Computed mean nearest-neighbour distance and minimum direct gap for crystals of four elements

Computed with rev-vdW-DF2 (VASP): mean nearest-neighbour distance and minimum direct gap for 11 crystals of four elements.

```json
[
  {"crystal": "KScH2F2 (R3m)", "mean nearest-neighbour distance (Å)": 2.15, "minimum direct gap (eV)": 3.409},
  {"crystal": "BeCdH2F2 (Cmmm)", "mean nearest-neighbour distance (Å)": 1.59, "minimum direct gap (eV)": 3.306},
  {"crystal": "WSiGe2O8 (P3)", "mean nearest-neighbour distance (Å)": 1.72, "minimum direct gap (eV)": 3.120},
  {"crystal": "AlGa2BN4 (P3m1)", "mean nearest-neighbour distance (Å)": 1.78, "minimum direct gap (eV)": 2.520},
  {"crystal": "Ba2TaBiO6 (Pmm2)", "mean nearest-neighbour distance (Å)": 2.14, "minimum direct gap (eV)": 2.332},
  {"crystal": "GeSnI2F2 (R-3m)", "mean nearest-neighbour distance (Å)": 2.77, "minimum direct gap (eV)": 2.046},
  {"crystal": "W4Te2Se3S3 (P3m1)", "mean nearest-neighbour distance (Å)": 2.53, "minimum direct gap (eV)": 0.882},
  {"crystal": "GaBiTeSe2 (Cm)", "mean nearest-neighbour distance (Å)": 2.58, "minimum direct gap (eV)": 0.579},
  {"crystal": "GeBiSbTe4 (P2/m)", "mean nearest-neighbour distance (Å)": 3.02, "minimum direct gap (eV)": 0.370},
  {"crystal": "GeSnSe2S2 (Pm)", "mean nearest-neighbour distance (Å)": 2.54, "minimum direct gap (eV)": 0.283},
  {"crystal": "SnPbTeSe (R3m)", "mean nearest-neighbour distance (Å)": 3.09, "minimum direct gap (eV)": 0.161}
]
```

Where the mean nearest-neighbour distance is larger, the minimum direct gap is mostly smaller. KScH2F2 and WSiGe2O8 go against this: KScH2F2 has the larger mean nearest-neighbour distance (2.15 Å vs 1.72 Å), yet its minimum direct gap is larger (3.409 eV vs 3.120 eV). GeSnI2F2 is likewise an exception. Compared with GeSnSe2S2, it has the larger mean nearest-neighbour distance (2.77 Å against 2.54 Å), while its minimum direct gap (2.046 eV) is larger than that of GeSnSe2S2 (0.283 eV). The largest mean nearest-neighbour distance belongs to SnPbTeSe (3.09 Å) and the smallest to BeCdH2F2 (1.59 Å).